Crystals that contain yttrium: effective hole mass and band gap

Here we list 7 crystals that contain yttrium together with their effective hole mass and band gap. The values are results of vdW-DF calculations that we run in SIESTA. A relaxation with PBE provides the crystal structures for these calculations.

| crystal | hole mass (mₑ) | band gap (eV) |
|---|---|---|
| Y3Sc2AlN6 (P2/m) | 0.4 | 0.35 |
| YNbO4 (P2_1/c) | 4.6 | 2.12 |
| YSc2InN4 (I-4m2) | 0.3 | 0.89 |
| La2YScO6 (P3m1) | 2.9 | 3.52 |
| Y4MgZnSe8 (F-43m) | 0.4 | 0.86 |
| YSc2AlN4 (I4/mmm) | 0.4 | 0.50 |
| YScBi2O6 (P3m1) | 0.6 | 2.05 |

At the top of the range for band gap stands La2YScO6 with 3.52 eV. At the bottom stands Y3Sc2AlN6 with 0.35 eV. Most crystals that have a larger band gap also show a larger effective hole mass. One departure is seen for YSc2InN4, whose band gap of 0.89 eV is larger than the 0.35 eV of Y3Sc2AlN6, while its effective hole mass of 0.3 mₑ is smaller than the 0.4 mₑ of Y3Sc2AlN6. On average, the band gap comes to 2.56 eV for the 3 crystals that contain oxygen and to 0.65 eV for the rest.